### Calculated surface energy, minimum direct gap and ionisation energy for films with (11-20) faces that contain arsenic

Below are calculated values of the surface energy, minimum direct gap and ionisation energy for 11 films with (11-20) faces that contain arsenic. The method throughout was LDA, run in VASP 6.6.1.

```
crystal            crystal structure   film  surface energy (J/m²)  minimum direct gap (eV)  ionisation energy (eV)
ZnSiAsP(11-20)                   R3m  3.8 Å                   0.69                      1.4                   5.860
CdHgAsI(11-20)                   R3m  4.4 Å                   0.19                      2.4                   5.766
AlInAsP(11-20)                   R3m  4.0 Å                   0.64                      2.0                   5.727
Al2In3AsP4(11-20)                R3m  6.1 Å                   0.85                      0.6                   5.565
GaAl3As4(11-20)                  R3m  8.0 Å                   0.86                      1.4                   5.454
AlGa4As3P2(11-20)                R3m  5.9 Å                   0.93                      0.4                   5.383
Ga3AsP2(11-20)                  P3m1  7.7 Å                   0.90                      1.4                   5.370
Al2BiAs(11-20)                   R3m  4.2 Å                   0.52                      1.7                   5.311
In4As3N(11-20)                   R3m  8.1 Å                   0.44                      0.6                   5.259
AlBAs2(11-20)                    R3m  9.1 Å                   0.75                      0.8                   5.094
CaBe2As2(11-20)                P-3m1  7.6 Å                   0.86                      1.8                   4.296
```

The ionisation energy is highest for ZnSiAsP(11-20) (5.860 eV) and lowest for CaBe2As2(11-20) (4.296 eV). Surface energy and ionisation energy do not appear to be connected in any clear way across these crystals. Although the surface energy of Al2In3AsP4(11-20) (0.85 J/m²) is close to that of CaBe2As2(11-20) (0.86 J/m²), the ionisation energy is quite different, 5.565 eV for Al2In3AsP4(11-20) and 4.296 eV for CaBe2As2(11-20).